The table below lists the band gaps of 16 crystals that contain hafnium, which we calculate with LDA in GPAW. A relaxation with PBEsol provides the crystal structures used here. The mean atomic mass is given by the formula and is not a calculated result.

<table>
<tr><th>crystal</th><th>structure</th><th>band gap (eV)</th><th>mean atomic mass (u)</th></tr>
<tr><td>Mg2HfSiO6</td><td>R3</td><td>4.870</td><td>35.12</td></tr>
<tr><td>HfSi2O6</td><td>C2</td><td>4.924</td><td>36.74</td></tr>
<tr><td>HfSi2SnO8</td><td>Immm</td><td>2.511</td><td>40.11</td></tr>
<tr><td>ZrHfTi2O8</td><td>I-4</td><td>3.137</td><td>41.12</td></tr>
<tr><td>ZrHfWMoO8</td><td>P2</td><td>0.000</td><td>56.46</td></tr>
<tr><td>ZrHf3O8</td><td>Amm2</td><td>4.287</td><td>62.89</td></tr>
<tr><td>ZrHfW2N4O4</td><td>P1</td><td>0.849</td><td>63.12</td></tr>
<tr><td>HfWO5</td><td>I4mm</td><td>1.406</td><td>63.19</td></tr>
<tr><td>HfTiN2</td><td>P4/mmm</td><td>0.000</td><td>63.59</td></tr>
<tr><td>Hf3Sn3N8</td><td>R3</td><td>1.114</td><td>71.69</td></tr>
<tr><td>HfSnPb2O6</td><td>Amm2</td><td>2.297</td><td>80.76</td></tr>
<tr><td>ZrHfSi2</td><td>Pmmm</td><td>0.000</td><td>81.47</td></tr>
<tr><td>HfTa2C3</td><td>I4/mmm</td><td>0.000</td><td>96.07</td></tr>
<tr><td>Hf3Zn2Ga3Co</td><td>P-6</td><td>0.000</td><td>103.81</td></tr>
<tr><td>Hf5W3Si6Ge2</td><td>Pmm2</td><td>0.000</td><td>109.86</td></tr>
<tr><td>BaHfZn2</td><td>P4/mmm</td><td>0.000</td><td>111.65</td></tr>
</table>

Of the crystals in the table, 9 contain oxygen. Their mean band gap is 2.698 eV, that of the others 0.159 eV. The table shows a general tendency for the mean atomic mass to decrease as the band gap increases, although not in every case. An exception is HfSnPb2O6: its band gap of 2.297 eV is larger than that of ZrHfWMoO8 (0.000 eV), while its mean atomic mass of 80.76 u is higher than that of ZrHfWMoO8 (56.46 u).